# Band gaps of crystals of space group Pm

The band gaps shown here were calculated for 11 crystals of space group Pm with VASP at the PBE0 level. Before these calculations, the structures were relaxed with PBE. Mean atomic masses are taken from the formulas, not from the calculations.

\begin{tabular}{lrr}
\hline
crystal & band gap (eV) & mean atomic mass (u) \\
\hline
Zn3GeTeSe2S & 2.15 & 73.3 \\
Ge4SeS3 & 1.36 & 58.2 \\
YAl2BN4 & 3.80 & 26.2 \\
Zn3PbTeSe2S & 2.53 & 90.1 \\
LaY3O6 & 6.21 & 50.2 \\
SiGe4SnN8 & 3.87 & 39.2 \\
MgZn2CdTe4 & 2.47 & 97.2 \\
TaNbO5 & 3.78 & 50.6 \\
MgZn3TeSe2S & 2.31 & 67.3 \\
Ta3VO10 & 3.57 & 53.8 \\
ScAl2BN4 & 5.06 & 20.7 \\
\hline
\end{tabular}

No crystal in the table exceeds the band gap of LaY3O6, 6.21 eV, and none falls below that of Ge4SeS3, 1.36 eV. In general, the mean atomic mass decreases as the band gap increases, though not in every case. Zn3PbTeSe2S and Ge4SeS3 go against this. Zn3PbTeSe2S has the larger band gap (2.53 eV against 1.36 eV), yet its mean atomic mass, 90.1 u, is higher than that of Ge4SeS3, 58.2 u. A further case is LaY3O6 against YAl2BN4. Although LaY3O6 has the larger band gap (6.21 eV versus 3.80 eV), its mean atomic mass is higher, at 50.2 u compared with 26.2 u for YAl2BN4.